**Crystals of space group P-6m2: maximum zone-centre phonon frequency without LO shift and effective hole mass**

The table lists the maximum zone-centre phonon frequency without LO shift and effective hole mass of 6 crystals of space group P-6m2, calculated with PBEsol in the unnamed plane-wave code.

```
crystal     max. phonon at Γ, no LO shift (cm⁻¹)  hole mass (mₑ)
RbSr2AsBr2                                179.59            0.62
Na3BrCl2                                  241.09            1.06
ScAlN2                                    662.84            0.38
Y5GaN6                                    724.22            0.31
Sc5AlN6                                   767.61            0.36
Y2ScAlO6                                  823.15            1.41
```

The effective hole mass does not follow the maximum zone-centre phonon frequency without LO shift in any clear way here. The mean maximum zone-centre phonon frequency without LO shift is 751.20 cm⁻¹ among the 3 crystals that contain scandium and 381.63 cm⁻¹ among the rest. Y2ScAlO6 has the highest maximum zone-centre phonon frequency without LO shift, 823.15 cm⁻¹, and RbSr2AsBr2 the lowest, 179.59 cm⁻¹.